Each of the 12 crystals that contain manganese in the table has its maximum atomic spin moment and minimum direct gap from a calculation with PBE, run in CP2K.

```
crystal     structure  max. spin moment of an atom (μB)  minimum direct gap (eV)
MnF2           rutile                               4.9                    2.470
HfMnO3            R3c                               4.7                    2.446
CsMnI3       P6_3/mmc                               4.8                    2.094
KMnI3        P6_3/mmc                               4.8                    1.966
MnCdTe2         I-42d                               4.6                    1.595
MnCdS2          I-42d                               4.5                    1.522
TiMnO3            R3c                               4.6                    1.182
Mn2ZnCdSe4         Pm                               4.6                    0.881
Mn2PI              Cm                               4.2                    0.805
MnRh2O4        spinel                               4.6                    0.763
MnS         NiAs type                               4.3                    0.463
CaLi3MnAs3        R-3                               2.7                    0.435
```

There is a tendency for the minimum direct gap to be larger in crystals whose maximum atomic spin moment is larger. The tendency does not hold for MnRh2O4 and MnCdS2. The maximum atomic spin moment of MnRh2O4 is larger (4.6 μB against 4.5 μB), but its minimum direct gap is smaller (0.763 eV against 1.522 eV).